Crystals that contain oxygen compared by band gaps

The table lists the band gaps of 7 crystals that contain oxygen, calculated with mBJ in VASP. Before these calculations, the structures had been relaxed with a different method, PBEsol. The mean atomic masses are determined by the formulas, not by the calculations.

```
crystal,structure,mean atomic mass (u),band gap (eV)
AlHO2,Pmn2_1,15,7.9
YScO3,P3m1,36,4.8
ZrGe3O8,Cm,36,4.0
ScGa2InO6,P-3m1,40,4.2
MgHfO3,I4/mcm,50,4.4
K2CuAuO4,Amm2,50,1.9
Au2O3,Fdd2,88,2.0
```

- Of the crystals listed, AlHO2 has the largest band gap, 7.9 eV, and K2CuAuO4 has the smallest, 1.9 eV.
- In most of the table, where the mean atomic mass is higher, the band gap is smaller.
- Compare MgHfO3 (mean atomic mass 50 u, band gap 4.4 eV) with ZrGe3O8 (mean atomic mass 36 u, band gap 4.0 eV). The mean atomic mass is higher for MgHfO3, but the band gap is larger, contrary to the tendency.